# Crystals that contain platinum and their densities

Below you'll find 8 crystals that contain platinum with their densities. These are calculated values. The method was r2SCAN, run in GPAW. The mean atomic mass is simply taken from the composition.

<table>
<tr><th>crystal</th><th>structure</th><th>mean atomic mass (u)</th><th>density (g/cm³)</th></tr>
<tr><td>Ni2PdPtSi4</td><td>Pm</td><td>66</td><td>8.12</td></tr>
<tr><td>Ti4PdPt3Si4</td><td>P-43m</td><td>83</td><td>8.18</td></tr>
<tr><td>Pd3PtAs8</td><td>R-3</td><td>93</td><td>8.46</td></tr>
<tr><td>Al2Pt</td><td>I4/mmm</td><td>83</td><td>9.15</td></tr>
<tr><td>LiIn2Pt</td><td>Heusler</td><td>108</td><td>10.23</td></tr>
<tr><td>Pt2Ge</td><td>P6_3/mmc</td><td>154</td><td>16.29</td></tr>
<tr><td>Pt2Ge</td><td>Pnma</td><td>154</td><td>16.33</td></tr>
<tr><td>PtRu</td><td>CsCl type</td><td>148</td><td>16.60</td></tr>
</table>

Crystals with a higher mean atomic mass mostly have a higher density as well. It is a tendency, not a strict rule. Pt2Ge (P6_3/mmc) and PtRu go against this. Pt2Ge (P6_3/mmc) has the higher mean atomic mass, 154 u against 148 u. Yet its density is lower, 16.29 g/cm³ against 16.60 g/cm³.

For reference, density is mean atomic mass over volume per atom. Using u and Å³, the factor 1.6605 turns that ratio into g/cm³. PtRu comes out with the highest density, 16.60 g/cm³. At the other end is Ni2PdPtSi4, with 8.12 g/cm³.